Computed mean nearest-neighbour distance, density of states near the Fermi level and work function in films with (110) faces that contain tin

Below are 11 films with (110) faces that contain tin. Their mean nearest-neighbour distance, density of states near the Fermi level and work function come from PBE calculations run in VASP.

| crystal | crystal structure | film | mean nearest-neighbour distance (Å) | DOS within 0.2 eV of the Fermi level (states/eV per atom) | work function (eV) |
|---|---|---|---|---|---|
| Ni2PtSn(110) | – | 8 Å, Sn at the surface | 2.6055 | 1.08 | 4.4 |
| LuAuSn(110) | half-Heusler | 7.1 Å | 2.8696 | 0.95 | 4.2 |
| LaAu2Sn(110) | Heusler | 5.1 Å | 3.0206 | 0.81 | 3.6 |
| Ni3Sn4(110) | C2/m | 7.7 Å | 2.5582 | 0.67 | 4.4 |
| MnNi2Sn(110) | Heusler | 8.6 Å | 2.5430 | 0.65 | 4.4 |
| Cd2Ni3Sn2(110) | C2/m | 7.7 Å | 2.5540 | 0.63 | 4.2 |
| InNi2Sn(110) | Heusler | 9.0 Å | 2.6745 | 0.59 | 4.4 |
| ZnCuSn(110) | Fmmm | 4.5 Å | 2.5394 | 0.57 | 4.5 |
| ZnFeNiSn(110) | P4mm | 8.6 Å | 2.5291 | 0.56 | 4.3 |
| InAu2Sn2Bi(110) | – | 9 Å, Bi at the surface | 2.9084 | 0.54 | 4.1 |
| In3Sn2(110) | C2/m | 13.8 Å | 3.0787 | 0.48 | 3.9 |

The mean nearest-neighbour distance ranges from 2.5291 Å for ZnFeNiSn(110) up to 3.0787 Å for In3Sn2(110). In most cases a crystal whose work function is larger than another's has a mean nearest-neighbour distance that is smaller. One case against the tendency: InNi2Sn(110) has a work function of 4.4 eV and Cd2Ni3Sn2(110) one of 4.2 eV, but the mean nearest-neighbour distance of InNi2Sn(110) (2.6745 Å) is larger than that of Cd2Ni3Sn2(110) (2.5540 Å). The tendency also breaks for Ni2PtSn(110) and ZnFeNiSn(110). The work function is larger for Ni2PtSn(110) (4.4 eV) than for ZnFeNiSn(110) (4.3 eV), yet the mean nearest-neighbour distance is larger for Ni2PtSn(110) (2.6055 Å) than for ZnFeNiSn(110) (2.5291 Å).